## Minimum direct gap and electron affinity across films with (010) faces that contain selenium

For 9 films with (010) faces that contain selenium, I give the minimum direct gap and electron affinity below. These are calculated values, obtained with PBE as implemented in SIESTA. The crystal structures were relaxed beforehand with PBEsol.

```
crystal           crystal structure    film  minimum direct gap (eV)  electron affinity (eV)
Ba2Bi2Se3O2(010)               C2/m   8.3 Å                    1.579                    2.67
HgPb3Te3Se(010)                Amm2  12.1 Å                    1.064                    3.56
Ge4Te2SeS(010)                   Cm   4.0 Å                    0.819                    3.86
PdPtSe4(010)                 P2_1/c   8.9 Å                    0.475                    4.43
Pb2TeSe(010)                 Pmc2_1   7.5 Å                    1.429                    2.65
Zn5TeSe3S(010)                 Imm2   6.0 Å                    1.844                    3.33
Ga2Se3(010)                      Cc  17.5 Å                    1.369                    3.90
Zn2SeS(010)                      Cm   7.8 Å                    2.642                    3.15
Pb6SeS5(010)                   C2/m  12.6 Å                    1.032                    3.30
```

Where the minimum direct gap is larger, the electron affinity is usually smaller. Compare Zn5TeSe3S(010) with Pb2TeSe(010): Zn5TeSe3S(010) has the larger minimum direct gap (1.844 eV versus 1.429 eV), but an electron affinity (3.33 eV) that is larger than that of Pb2TeSe(010) (2.65 eV). Ga2Se3(010) compared with Pb6SeS5(010) is a further case. Its minimum direct gap is larger (1.369 eV vs. 1.032 eV), and its electron affinity is nevertheless larger (3.90 eV vs. 3.30 eV). The largest minimum direct gap in the table belongs to Zn2SeS(010), at 2.642 eV, and the smallest to PdPtSe4(010), at 0.475 eV.